Properties of crystals of space group Pmm2 that contain antimony: density and lattice parameter a

This table collects calculated density and lattice parameter a for 9 crystals of space group Pmm2 that contain antimony. All values come from SevenNet-0 calculations carried out in SevenNet.

```json
[
  {"crystal": "Al4SbAsP2", "density (g/cm³)": 3.27, "a (Å)": 4.01},
  {"crystal": "VPb2SbO6", "density (g/cm³)": 8.41, "a (Å)": 4.04},
  {"crystal": "Sr2NbSbO6", "density (g/cm³)": 4.85, "a (Å)": 4.10},
  {"crystal": "GaCu6Sb", "density (g/cm³)": 8.66, "a (Å)": 4.25},
  {"crystal": "AlInSbAs", "density (g/cm³)": 4.74, "a (Å)": 4.27},
  {"crystal": "GaInSbAs", "density (g/cm³)": 5.31, "a (Å)": 4.31},
  {"crystal": "La4Sb2BrClF4", "density (g/cm³)": 5.96, "a (Å)": 4.46},
  {"crystal": "AlGaBiSb", "density (g/cm³)": 5.57, "a (Å)": 4.48},
  {"crystal": "AlIn3Sb4", "density (g/cm³)": 5.10, "a (Å)": 4.62}
]
```

Sorting the crystals by density leaves the lattice parameter a without any clear pattern. In this table the largest lattice parameter a belongs to AlIn3Sb4 (4.62 Å) and the smallest to Al4SbAsP2 (4.01 Å).